## Crystals of two elements: volume per atom, Debye temperature and Poisson's ratio

Below are the volume per atom, Debye temperature and Poisson's ratio of 8 crystals of two elements. All values were calculated with PBEsol using CP2K.

| crystal | structure | volume per atom (Å³) | elastic Debye temperature (K) | Poisson's ratio |
|---|---|---|---|---|
| TiFe | CsCl type | 12.440 | 557.3 | 0.2902 |
| AuPt | WC type | 16.057 | 227.0 | 0.3827 |
| La2O3 | P-3m1 | 16.284 | 338.1 | 0.3423 |
| Ga2Pt | antifluorite | 17.396 | 205.7 | 0.4042 |
| PtS | P4_2/mmc | 18.501 | 231.2 | 0.3935 |
| Ag3Pb | Cu3Au type | 19.712 | 167.5 | 0.3892 |
| LaP | rock salt | 27.073 | 331.9 | 0.2492 |
| GeSn | wurtzite | 29.858 | 241.7 | 0.2523 |

Where the Poisson's ratio is higher, the Debye temperature is usually lower. TiFe and LaP go against this. The Poisson's ratio of TiFe is higher (0.2902 versus 0.2492), but its Debye temperature, 557.3 K, is higher than the 331.9 K of LaP. Splitting the table, we find a mean Debye temperature of 221.3 K for the 3 crystals that contain platinum and 327.3 K for the others.